Results for crystals that contain sulfur: longitudinal speed of sound and elastic constant C11

Calculations with MACE-MPA-0 in MACE gave the longitudinal speed of sound and elastic constant C11 shown below for 9 crystals that contain sulfur.

| crystal | longitudinal speed of sound (km/s) | C11 (GPa) |
|---|---|---|
| MgCdS2 (P-3m1) | 4.951 | 108.03 |
| Ge3SeS2 (P-3m1) | 4.809 | 107.69 |
| Zn8Se3S5 (P3m1) | 4.803 | 104.83 |
| NaSbS2 (R-3m) | 4.416 | 79.59 |
| Zn3CdSe2S2 (R3m) | 4.327 | 93.16 |
| KAg2PS4 (I-42m) | 3.654 | 61.33 |
| Cd2SeS (P-4m2) | 3.550 | 67.77 |
| Tl2CuAgS4 (I-4) | 3.330 | 59.29 |
| Tl2SnBiAsS6 (P3) | 2.619 | 51.79 |

Of all entries, MgCdS2 has the highest elastic constant C11 (108.03 GPa). The lowest belongs to Tl2SnBiAsS6 (51.79 GPa). Most crystals with a higher longitudinal speed of sound also show a higher elastic constant C11. NaSbS2 departs from the tendency relative to Zn3CdSe2S2: a higher longitudinal speed of sound (4.416 km/s against 4.327 km/s) with a lower elastic constant C11 (79.59 GPa against 93.16 GPa). The 4 crystals that contain selenium have a mean elastic constant C11 of 93.36 GPa. The others average 72.01 GPa.